The table below lists 7 point defects in crystals that contain silver with their maximum shift of a host atom, defect formation energy and outward shift of the neighbours, all of them calculated with r2SCAN in VASP.

```
crystal     crystal structure                                      defect  max. shift of a host atom (Å)  defect formation energy (eV)  mean outward shift of neighbours (Å)
CdAg3                P6_3/mmc         Ag-on-Cd antisite, cell of 24 atoms                          0.016                         −0.02                                 −0.01
Ag5Pb2O6                P-31m  Ag vacancy (3-fold site), cell of 25 atoms                          0.083                          0.52                                  0.08
Cu3AgO2                  R-3m         Ag-on-Cu antisite, cell of 24 atoms                          0.234                          0.63                                  0.23
AlGaAg2Te4                I-4  Ag vacancy (site 2 of 2), cell of 31 atoms                          0.203                          0.84                                 −0.19
Ag5PS4Cl2                Amm2  Ag vacancy (3-fold site), cell of 35 atoms                          0.655                          0.96                                 −0.13
LiInAg2               Heusler                Li vacancy, cell of 31 atoms                          0.045                          1.46                                 −0.05
BaAgAs               P6_3/mmc                As vacancy, cell of 23 atoms                          0.017                          3.45                                  0.00
```

If you run down the column, the Ag vacancy in Ag5PS4Cl2 has the largest maximum shift of a host atom at 0.655 Å, and the Ag-on-Cd antisite in CdAg3 has the smallest at 0.016 Å. Sorting by outward shift of the neighbours leaves the maximum shifts of a host atom scattered, so for this set there is no clear link between them. The defects here are neutral, and their energies are for atoms exchanged with the pure elements.